Defect formation energy, outward shift of the neighbours and maximum shift of a host atom of point defects in crystals that contain aluminium

Using SevenNet at the SevenNet-l3i5 level, we obtain the defect formation energy, outward shift of the neighbours and maximum shift of a host atom for 12 point defects in crystals that contain aluminium. The table below summarizes them.

| crystal | crystal structure | defect | defect formation energy (eV) | mean outward shift of neighbours (Å) | max. shift of a host atom (Å) |
|---|---|---|---|---|---|
| AlGaIn2P4 | R3m | Ga-on-In antisite (site 2 of 2), cell of 32 atoms | -0.5 | -0.12 | 0.14 |
| AlGaAsP | Pmm2 | As-on-P antisite, cell of 32 atoms | 0.2 | 0.08 | 0.09 |
| AlNiCu2 | F-43m | Cu vacancy (next to 4 Al and 4 Cu), cell of 31 atoms | 0.3 | -0.15 | 0.16 |
| AlGa3P4 | P3m1 | Ga-on-Al antisite, cell of 32 atoms | 0.5 | 0.02 | 0.02 |
| Al5GaSb6 | Pm | Ga-on-Sb antisite (site 3 of 6), cell of 24 atoms | 1.0 | -0.08 | 0.11 |
| TiAlCo4 | F-43m | Co-on-Al antisite, cell of 24 atoms | 1.8 | -0.04 | 0.17 |
| GaAlN2 | P3m1 | Ga-on-Al antisite (site 1 of 3), cell of 48 atoms | 1.9 | 0.05 | 0.06 |
| AlIn2P3 | P3m1 | P vacancy (next to 4 In), cell of 23 atoms | 2.0 | -0.16 | 0.17 |
| Al2Ga3InAs6 | P3m1 | As vacancy (site 4 of 6), cell of 35 atoms | 2.7 | -0.15 | 0.74 |
| YSc6AlN8 | C2/m | N vacancy (next to 1 Al, 4 Sc and 1 Y), cell of 31 atoms | 3.3 | 0.14 | 0.21 |
| MgAlInO4 | R3m | In-on-Al antisite, cell of 28 atoms | 4.2 | 0.19 | 0.20 |
| Al3InN4 | Pm-3m | Al vacancy, cell of 31 atoms | 4.7 | 0.21 | 0.23 |

The table shows a general tendency for the defect formation energy to rise as the maximum shift of a host atom rises. One exception concerns the Cu vacancy in AlNiCu2 and the Ga-on-Al antisite in GaAlN2: the Cu vacancy in AlNiCu2 has the larger maximum shift of a host atom, 0.16 Å compared with 0.06 Å, but its defect formation energy, 0.3 eV, is lower than the 1.9 eV of the Ga-on-Al antisite in GaAlN2. The 3 crystals that contain nitrogen have a mean defect formation energy of 3.3 eV, the others one of 1.4 eV. The defects are neutral, and their energies refer to atoms exchanged with the pure elements.